## Crystals of space group P-4m2 that contain oxygen, with calculated formation energy, mean nearest-neighbour distance and minimum direct gap

The formation energy, mean nearest-neighbour distance and minimum direct gap listed here for 10 crystals of space group P-4m2 that contain oxygen are calculated values. We obtained them with LAK in VASP.

```
crystal  formation energy (eV/atom)  mean nearest-neighbour distance (Å)  minimum direct gap (eV)
Zn3CdO4                     -1.6652                                2.034                     0.80
Zn2SeO                      -1.2082                                2.207                     1.13
Mg3CdO4                     -2.5049                                2.012                     2.35
LuNbO4                      -3.2173                                2.102                     2.35
LaNbO4                      -3.0993                                2.181                     2.40
ScNbO4                      -3.2205                                2.040                     2.51
HfSnO4                      -2.8800                                2.032                     2.96
LaTaO4                      -3.2663                                2.164                     3.23
ScTaO4                      -3.4135                                2.026                     3.52
ZrHfO4                      -3.8536                                2.065                     5.03
```

Zn2SeO has the highest formation energy in the table, at -1.2082 eV/atom. The lowest formation energy belongs to ZrHfO4, at -3.8536 eV/atom. As a rule, the minimum direct gap is smaller where the formation energy is higher. This is a tendency, not a strict law. HfSnO4 and LuNbO4 are an example where the tendency fails: the formation energy of HfSnO4 is higher (-2.8800 eV/atom against -3.2173 eV/atom), and still its minimum direct gap, 2.96 eV, is larger than the 2.35 eV found for LuNbO4.